Calculated densities of states near the Fermi level of crystals that contain tungsten

Calculations with rev-vdW-DF2 in CP2K have now been completed for 8 crystals that contain tungsten, and the table presents the resulting densities of states near the Fermi level. The mean atomic mass is included for reference. It is obtained from the formula and does not depend on the calculations.

```
crystal          DOS within 0.2 eV of the Fermi level (states/eV per atom)  mean atomic mass (u)
NbW2Si5Ge (Cm)                                                        0.26                  74.8
W3Si (Pm-3n)                                                          0.44                 144.9
TaWSe3S (P3m1)                                                        0.42                 105.6
WBi2 (I4/mcm)                                                         0.76                 200.6
TiWSi4 (F222)                                                         0.32                  57.3
WSnSe2S2 (P3m1)                                                       0.30                  87.4
NbW2Si5Sn (Cm)                                                        0.29                  80.0
ZrW2N3 (P-3m1)                                                        0.47                  83.5
```

Where the density of states near the Fermi level is higher, the mean atomic mass is usually higher too. The comparison of TiWSi4 with NbW2Si5Sn runs against this tendency. Although the density of states near the Fermi level of TiWSi4 is higher, at 0.32 states/eV per atom compared with 0.29 states/eV per atom, its mean atomic mass of 57.3 u is lower than the 80.0 u of NbW2Si5Sn. A further exception is found for ZrW2N3 and TaWSe3S. The density of states near the Fermi level of ZrW2N3 is higher (0.47 states/eV per atom against 0.42 states/eV per atom), yet its mean atomic mass is lower than that of TaWSe3S (83.5 u against 105.6 u). The highest density of states near the Fermi level in the table belongs to WBi2 (0.76 states/eV per atom), the lowest to NbW2Si5Ge (0.26 states/eV per atom).